Table of band gaps for crystals of space group Cmmm

The table below gives the band gaps of 7 crystals of space group Cmmm, calculated with HSE06 in the unnamed code. Before these calculations, the structures had been relaxed with r2SCAN, which is not the method used for the values here. Unlike the other columns, the mean atomic mass needs no calculation, since the formula alone fixes it.

```
crystal      band gap (eV)  mean atomic mass (u)
Sr3Ca3V4O14           0.00                    34
Hf3TiO8               3.24                    59
Hf3GeO8               2.80                    61
ZrHf3O8               5.09                    63
Hf3NbO8               0.00                    63
Hf3SnO8               3.73                    65
NiCu9Pt2              0.00                    85
```

In this table there is no clear relation between band gap and mean atomic mass.